**Crystals that contain barium: calculated minimum direct gaps**

This table gives the minimum direct gaps for 7 crystals that contain barium. The values come from calculations with r2SCAN+D3(BJ), done in GPAW. The crystal structures had been relaxed with PBEsol before these calculations. Unlike the other columns, the mean atomic mass comes from the formula alone.

```
crystal	structure	mean atomic mass (u)	minimum direct gap (eV)
BaPI	Cc	98.4	0.4
Ba2NaBrO6	Fm-3m	47.4	1.4
BaO	P6_3/mmc	76.7	2.6
CsBaI3	Pnma	130.2	4.1
BaO	rock salt	76.7	2.3
BaAlSiH	P3m1	48.4	1.4
BaSrGa4Te8	C2	108.9	0.9
```

The minimum direct gap of CsBaI3 is 4.1 eV, the largest in the table. The minimum direct gap of BaPI is 0.4 eV, the smallest. Knowing the mean atomic mass of a crystal here says little about its minimum direct gap.